For 6 crystals that contain antimony, Fermi velocity and density of states near the Fermi level were computed at the revPBE level with FLEUR, as listed below. Structures were relaxed beforehand with PBE. Unlike the other columns, mean atomic mass follows directly from the formula.

| crystal | mean Fermi velocity (×10⁵ m/s) | DOS within 0.2 eV of the Fermi level (states/eV per atom) | mean atomic mass (u) |
|---|---|---|---|
| MnCoSb (half-Heusler) | 3.266 | 0.594 | 78.5 |
| MnSb (NiAs type) | 3.759 | 0.940 | 88.3 |
| MnPtSb (half-Heusler) | 7.065 | 0.310 | 123.9 |
| MnPdSb (half-Heusler) | 7.556 | 0.310 | 94.4 |
| Cu2BiSb (P-6m2) | 7.754 | 0.423 | 114.5 |
| MnNiSb (half-Heusler) | 7.893 | 0.254 | 78.5 |

Of all entries, MnNiSb reaches the highest Fermi velocity (7.893 ×10⁵ m/s), while MnCoSb has the lowest (3.266 ×10⁵ m/s). The density of states near the Fermi level and the Fermi velocity tend to move in opposite directions across the table. Compare Cu2BiSb with MnPtSb: density of states near the Fermi level 0.423 states/eV per atom and 0.310 states/eV per atom, Fermi velocity 7.754 ×10⁵ m/s and 7.065 ×10⁵ m/s. Here the higher density of states near the Fermi level comes with the higher Fermi velocity. Fermi velocity down the group, one element varied: MnNiSb 7.893 ×10⁵ m/s, MnPdSb 7.556 ×10⁵ m/s, MnPtSb 7.065 ×10⁵ m/s. Each step is a decrease.